Net spin moment per atom, formation energy and band gap across crystals of space group P2 that contain oxygen

This data set contains 6 crystals of space group P2 that contain oxygen. For each, Quantum ESPRESSO 7.5 with PBEsol provides the calculated net spin moment per atom, formation energy and band gap.

```
crystal     net moment per atom (μB)  formation energy (eV/atom)  band gap (eV)
HfNbVMoO8                        0.3                       −2.56           0.00
HfV2MoO8                         0.3                       −2.51           0.00
ZrHfNbMoO8                       0.2                       −2.81           0.00
HfTiV2O8                         0.2                       −2.85           0.00
Hf2TiVO8                         0.1                       −3.13           0.00
HfTi2VO8                         0.1                       −3.04           0.00
```

The table's highest formation energy belongs to HfV2MoO8 (−2.51 eV/atom), its lowest to Hf2TiVO8 (−3.13 eV/atom). In most cases, a crystal whose net spin moment per atom is larger also has a higher formation energy. PBEsol usually gives band gaps smaller than measured values.